The following table gives calculated mean nearest-neighbour distance and formation energy for 10 crystals that contain copper. The calculations used MACE-MPA-0+D3(BJ) and were carried out in MACE.

| crystal | structure | mean nearest-neighbour distance (Å) | formation energy (eV/atom) |
|---|---|---|---|
| Cu8Se3O | F-43m | 2.062 | 0.17 |
| CuSiBiS | R3m | 2.307 | -0.05 |
| NbCu3Te4 | P-43m | 2.599 | -0.19 |
| NbCu3Se2S2 | Cmm2 | 2.352 | -0.52 |
| NbCu3O4 | P-43m | 2.009 | -0.79 |
| ScCuS2 | R-3m | 2.232 | -1.25 |
| AlIn3Cu4O8 | C2/m | 1.917 | -1.47 |
| AlIn2Cu3O6 | C2/m | 1.912 | -1.54 |
| YIn2Cu3O6 | C2/m | 1.941 | -1.65 |
| ScInCu2O4 | P2/m | 1.919 | -1.87 |

The largest mean nearest-neighbour distance in the table belongs to NbCu3Te4, and the smallest mean nearest-neighbour distance belongs to AlIn2Cu3O6. In most rows, a larger mean nearest-neighbour distance is paired with a higher formation energy. Treat this as a tendency, not a rule. When NbCu3Se2S2 and Cu8Se3O are compared, the tendency is reversed: NbCu3Se2S2 has the larger mean nearest-neighbour distance, 2.352 Å against 2.062 Å, yet its formation energy is lower, -0.52 eV/atom against 0.17 eV/atom.

Whether all of these crystals can be made is not something these calculations show, and a few exist only on paper.